# Crystals of space group Cm that contain arsenic: lattice parameter a and lattice parameter b

For 7 crystals of space group Cm that contain arsenic, this entry gives lattice parameter a and lattice parameter b as obtained from PBE+D3 calculations in SIESTA.

```
crystal      a (Å)   b (Å)
Al4SbAsP2    13.46  4.0548
Ga4SbAsP2    13.48  4.0641
Ga5SbAs4     13.69  4.1322
AlGaIn2As4   13.97  4.2032
GaIn2As3     15.81  4.2415
Ga5InSb3As3  15.90  4.2702
In4SbAsP2    14.48  4.3647
```

The lattice parameter b ranges from 4.0548 Å for Al4SbAsP2 to 4.3647 Å for In4SbAsP2. In most cases, a crystal whose lattice parameter a is larger also has a larger lattice parameter b. Against the trend, GaIn2As3 combines a larger lattice parameter a than In4SbAsP2 (15.81 Å versus 14.48 Å) with a smaller lattice parameter b (4.2415 Å versus 4.3647 Å). Replacing one element by the next in its group raises the lattice parameter b at each step: Al4SbAsP2 4.0548 Å, Ga4SbAsP2 4.0641 Å, In4SbAsP2 4.3647 Å. Split by whether they contain indium, the crystals give mean lattice parameters b of 4.2699 Å for the 4 that do and 4.0837 Å for the others.